Below are 6 crystals of space group Pmma with their lattice parameter b, volume per atom, minimum optical phonon frequency and density, calculated with MEAM using LAMMPS 22 Jul 2025.

```
crystal   b (Å)  volume per atom (Å³)  min. optical phonon at Γ (cm⁻¹)  density (g/cm³)
MnFe2Ni3  2.512                  11.6                            −71.7            8.201
MnCo2Ni   3.584                  11.2                            137.9            8.569
Al2CoNi   2.924                  11.9                            101.5            6.008
PtMo      2.786                  14.8                             79.9           16.320
VPt       2.726                  14.0                             88.4           14.549
CoPt      2.670                  13.5                             85.3           15.604
```

The range of minimum optical phonon frequency runs from −71.7 cm⁻¹ for MnFe2Ni3 up to 137.9 cm⁻¹ for MnCo2Ni. Ordering the crystals by rising minimum optical phonon frequency puts them roughly in order of rising lattice parameter b too. VPt and PtMo are an exception. VPt has a higher minimum optical phonon frequency than PtMo (88.4 cm⁻¹ and 79.9 cm⁻¹), but a smaller lattice parameter b (2.726 Å and 2.786 Å). Averaged over the 3 crystals that contain cobalt, the minimum optical phonon frequency is 108.2 cm⁻¹. For the others it is 32.2 cm⁻¹.

Some frequencies here may be negative. Those are imaginary, and they mean the structure does not hold in this form.